Calculated values of band gaps for crystals that contain oxygen

For 11 crystals that contain oxygen, the band gaps were calculated with HSE06@PBE, using GPAW, and are given in the following table. Before these calculations, the structures were relaxed with PBE. No calculation enters the mean atomic mass, which is given by the formula of each crystal.

| crystal | mean atomic mass (u) | band gap (eV) |
|---|---|---|
| ZrO2 (Pca2_1) | 41.07 | 5.8 |
| Al2O3 (R3m) | 20.39 | 5.8 |
| K3SO2 (P3) | 30.23 | 3.2 |
| HfSiSn2O8 (C2/m) | 47.67 | 3.9 |
| AlGa3O6 (R32) | 33.21 | 4.6 |
| LuYNb2O8 (P1) | 48.14 | 4.9 |
| Sr2HfSnO6 (Fm-3m) | 56.84 | 5.5 |
| SiGeO4 (Pc) | 27.45 | 5.9 |
| Al2AsPO8 (I-4) | 23.99 | 6.4 |
| Rb6IClO2 (P4/mmm) | 70.72 | 1.9 |
| Li6BrClO2 (P4/mmm) | 18.90 | 6.2 |

The largest band gap in the table belongs to Al2AsPO8, with 6.4 eV, and the smallest to Rb6IClO2, with 1.9 eV. A larger band gap goes, as a rule, with a lower mean atomic mass. The tendency does not hold for Sr2HfSnO6 and K3SO2. With a band gap of 5.5 eV, Sr2HfSnO6 exceeds K3SO2 (3.2 eV), but the mean atomic mass of Sr2HfSnO6, 56.84 u, is higher than that of K3SO2, 30.23 u.